Using VASP with TPSS, we computed the net spin moment per atom and density of states near the Fermi level of 15 crystals that contain chromium. The results are listed in the table. For the geometry, structures that had previously been relaxed with PBE were used. The mean atomic mass was not calculated in the runs. It was worked out from the chemical formula. It should be kept in mind that calculations of this kind cannot tell whether every one of these crystals can be made. Some have only been proposed on paper.

| crystal | mean atomic mass (u) | net moment per atom (μB) | DOS within 0.2 eV of the Fermi level (states/eV per atom) |
|---|---|---|---|
| Na2CrO2 (Immm) | 25.99 | 0.7 | 0.415 |
| Mn3CrO6 (R3) | 31.28 | 0.3 | 0.461 |
| Sr2TiCrO6 (P4/mmm) | 37.11 | 0.2 | 0.325 |
| Ti4Cr2CN (P-3m1) | 40.18 | 0.5 | 0.596 |
| La2VCrO6 (P4/mmm) | 47.68 | 0.5 | 0.289 |
| CrCd2O4 (I4/mmm) | 48.69 | 0.3 | 0.320 |
| CrCo2Si (Heusler) | 49.49 | 1.0 | 0.507 |
| Lu2VCrO6 (P4/mmm) | 54.89 | 0.5 | 0.285 |
| CrBrCl (P4/nmm) | 55.78 | 1.3 | 1.413 |
| TiCrPb2O6 (P4/mmm) | 61.03 | 0.2 | 0.309 |
| Cr3In2Fe3 (P-6m2) | 69.15 | 0.8 | 0.706 |
| Cr3Fe3Sn2 (P-6m2) | 70.12 | 0.9 | 0.655 |
| CrHg2O4 (I4/mmm) | 73.88 | 0.2 | 0.306 |
| Hf2CrN3 (I4/mmm) | 75.17 | 0.4 | 0.353 |
| Hf4Cr2CN (P-3m1) | 105.50 | 0.6 | 0.619 |

For the 8 crystals that contain oxygen, the mean net spin moment per atom came to 0.4 μB, compared with 0.8 μB for all the others. I found that a larger net spin moment per atom usually went together with a higher density of states near the Fermi level. An exception to this was Lu2VCrO6: its net spin moment per atom (0.5 μB) was larger than that of Sr2TiCrO6 (0.2 μB), but its density of states near the Fermi level (0.285 states/eV per atom) was lower than that of Sr2TiCrO6 (0.325 states/eV per atom).